Using VASP with rVV10, the density of states near the Fermi level, net spin moment per atom and degree of spin polarisation near the Fermi level were calculated for 7 crystals that contain iron, and the results are collected in the table below. The crystal structures used here had been relaxed beforehand with a different method, PBE.

```json
[
  {"crystal": "FeCoNiPt (Pmmm)", "DOS within 0.2 eV of the Fermi level (states/eV per atom)": 0.7, "net moment per atom (μB)": 1.38, "degree of spin polarisation (%)": 46},
  {"crystal": "Mn2FeGe (Ama2)", "DOS within 0.2 eV of the Fermi level (states/eV per atom)": 0.8, "net moment per atom (μB)": 1.18, "degree of spin polarisation (%)": 10},
  {"crystal": "GaInFeO4 (R3m)", "DOS within 0.2 eV of the Fermi level (states/eV per atom)": 0.4, "net moment per atom (μB)": 0.59, "degree of spin polarisation (%)": 93},
  {"crystal": "Zn2FePd (P4/mmm)", "DOS within 0.2 eV of the Fermi level (states/eV per atom)": 0.5, "net moment per atom (μB)": 0.54, "degree of spin polarisation (%)": 49},
  {"crystal": "Fe4Co3Ni (I4/mmm)", "DOS within 0.2 eV of the Fermi level (states/eV per atom)": 1.1, "net moment per atom (μB)": 2.08, "degree of spin polarisation (%)": 73},
  {"crystal": "Sr2Fe2O5 (P4/mmm)", "DOS within 0.2 eV of the Fermi level (states/eV per atom)": 0.3, "net moment per atom (μB)": 0.78, "degree of spin polarisation (%)": 74},
  {"crystal": "FeNi (P4/mmm)", "DOS within 0.2 eV of the Fermi level (states/eV per atom)": 0.7, "net moment per atom (μB)": 1.59, "degree of spin polarisation (%)": 37}
]
```

As a rough trend, the density of states near the Fermi level is higher for crystals whose net spin moment per atom is larger. Sr2Fe2O5 departs from this tendency: its net spin moment per atom is larger than that of Zn2FePd (0.78 μB against 0.54 μB), yet its density of states near the Fermi level is lower (0.3 states/eV per atom against 0.5 states/eV per atom). The 3 crystals that contain nickel have a mean net spin moment per atom of 1.68 μB, while the others have a mean net spin moment per atom of 0.77 μB.